# Films with (001) faces: ionisation energy, electron affinity and minimum direct gap

The table covers 11 films with (001) faces. Its columns give the ionisation energy, electron affinity and minimum direct gap, computed with PBEsol in SIESTA. The structures were relaxed beforehand with r2SCAN.

```json
[
  {"crystal": "Ta2O5(001)", "crystal structure": "C2/c", "film": "13.4 Å", "ionisation energy (eV)": 8.139, "electron affinity (eV)": 5.3, "minimum direct gap (eV)": 2.9},
  {"crystal": "LuVO4(001)", "crystal structure": "I4_1/a", "film": "8.2 Å", "ionisation energy (eV)": 7.261, "electron affinity (eV)": 4.7, "minimum direct gap (eV)": 2.6},
  {"crystal": "ZnSb(001)", "crystal structure": "Pbca", "film": "12.1 Å", "ionisation energy (eV)": 4.520, "electron affinity (eV)": 4.2, "minimum direct gap (eV)": 0.7},
  {"crystal": "YWN3(001)", "crystal structure": "C2/c", "film": "11.6 Å", "ionisation energy (eV)": 5.390, "electron affinity (eV)": 3.8, "minimum direct gap (eV)": 1.6},
  {"crystal": "Cu2S(001)", "crystal structure": "P4_32_12", "film": "7.8 Å", "ionisation energy (eV)": 4.728, "electron affinity (eV)": 3.6, "minimum direct gap (eV)": 1.4},
  {"crystal": "HfTiO4(001)", "crystal structure": "C2/m", "film": "19.4 Å", "ionisation energy (eV)": 6.667, "electron affinity (eV)": 3.5, "minimum direct gap (eV)": 3.2},
  {"crystal": "MgZnO2(001)", "crystal structure": "I4_1/amd", "film": "10.6 Å", "ionisation energy (eV)": 4.382, "electron affinity (eV)": 2.8, "minimum direct gap (eV)": 2.9},
  {"crystal": "NaSb(001)", "crystal structure": "P2_1/c", "film": "16.4 Å", "ionisation energy (eV)": 3.170, "electron affinity (eV)": 2.5, "minimum direct gap (eV)": 0.8},
  {"crystal": "Sr2PdO3(001)", "crystal structure": "Immm", "film": "12.7 Å", "ionisation energy (eV)": 2.449, "electron affinity (eV)": 2.2, "minimum direct gap (eV)": 0.3},
  {"crystal": "Sc2AlN3(001)", "crystal structure": "I4/mmm", "film": "6.5 Å", "ionisation energy (eV)": 2.799, "electron affinity (eV)": 2.1, "minimum direct gap (eV)": 0.6},
  {"crystal": "MgH2(001)", "crystal structure": "rutile", "film": "13.5 Å", "ionisation energy (eV)": 5.154, "electron affinity (eV)": 2.0, "minimum direct gap (eV)": 4.1}
]
```

- Ta2O5(001) has the largest electron affinity in the table, at 5.3 eV. MgH2(001) has the smallest electron affinity, at 2.0 eV.
- Compare the ionisation energy with the electron affinity. In most cases the crystal whose ionisation energy is higher also has the larger electron affinity.
- HfTiO4(001) and ZnSb(001) break the pattern. With 6.667 eV against 4.520 eV, HfTiO4(001) has the higher ionisation energy. Its electron affinity of 3.5 eV is smaller than the 4.2 eV of ZnSb(001).